**Data set of Poisson's ratio and mean nearest-neighbour distance for crystals that contain tin**

For 9 crystals that contain tin, the table reports the Poisson's ratio and mean nearest-neighbour distance. These are calculated values: MACE 0.3.16 was used with MACE-MPA-0 throughout.

| crystal | Poisson's ratio | mean nearest-neighbour distance (Å) |
|---|---|---|
| Mg2SiSnO6 (R3) | 0.260 | 1.893 |
| SiGeSn2O8 (Pmmm) | 0.278 | 1.924 |
| SiSn2C3 (Cmc2_1) | 0.285 | 2.003 |
| Ba3Ti2SnO9 (Cm) | 0.302 | 2.149 |
| Si5Sn (Imm2) | 0.290 | 2.414 |
| Cd2GeSnAsP3 (Pc) | 0.350 | 2.465 |
| SiGe2Sn (Pmm2) | 0.306 | 2.494 |
| MnRu2Sn (Heusler) | 0.299 | 2.706 |
| Y2InSn5 (I4/mmm) | 0.344 | 3.318 |

Looking at the Poisson's ratio and the mean nearest-neighbour distance side by side, the two tend to rise together. Cd2GeSnAsP3 and MnRu2Sn go against this tendency. The Poisson's ratio of Cd2GeSnAsP3 (0.350) is higher than that of MnRu2Sn (0.299), yet its mean nearest-neighbour distance (2.465 Å) is smaller than the mean nearest-neighbour distance of MnRu2Sn (2.706 Å). The 5 crystals that contain silicon have a mean Poisson's ratio of 0.284, and the others one of 0.324.